### Calculated mean nearest-neighbour distance and density of states near the Fermi level for crystals that contain scandium

The table lists the mean nearest-neighbour distance and density of states near the Fermi level of 14 crystals that contain scandium, calculated with PBEsol in VASP 6.6.1.

| crystal | structure | mean nearest-neighbour distance (Å) | DOS within 0.2 eV of the Fermi level (states/eV per atom) |
|---|---|---|---|
| LaScGe | I4/mmm | 2.9819 | 1.28 |
| Sc2TaNbAg4 | Pmm2 | 2.8791 | 1.14 |
| ScCd2 | cubic Laves | 2.9837 | 1.12 |
| Sc6FeTe2 | P-62m | 2.7911 | 1.08 |
| ScFeS3 | cubic perovskite | 2.3903 | 0.95 |
| ScTiIr4 | F-43m | 2.7155 | 0.81 |
| ScWSiGe | Pmc2_1 | 2.5716 | 0.64 |
| ScPb2PSe6 | Fm-3m | 2.6338 | 0.58 |
| ScGaPt2 | Heusler | 2.7403 | 0.44 |
| ScGa3B3 | R3m | 1.9375 | 0.36 |
| ScVSi2 | Pmc2_1 | 2.4724 | 0.35 |
| ScTaCO | P-6m2 | 2.1772 | 0.15 |
| ScBN2 | C2/m | 1.6489 | 0.12 |
| YScBN3 | I4mm | 1.6635 | 0.05 |

As a rule, a higher density of states near the Fermi level goes with a larger mean nearest-neighbour distance in this table. One exception: ScFeS3 has a higher density of states near the Fermi level than ScGaPt2 (0.95 states/eV per atom against 0.44 states/eV per atom), while its mean nearest-neighbour distance is smaller (2.3903 Å against 2.7403 Å).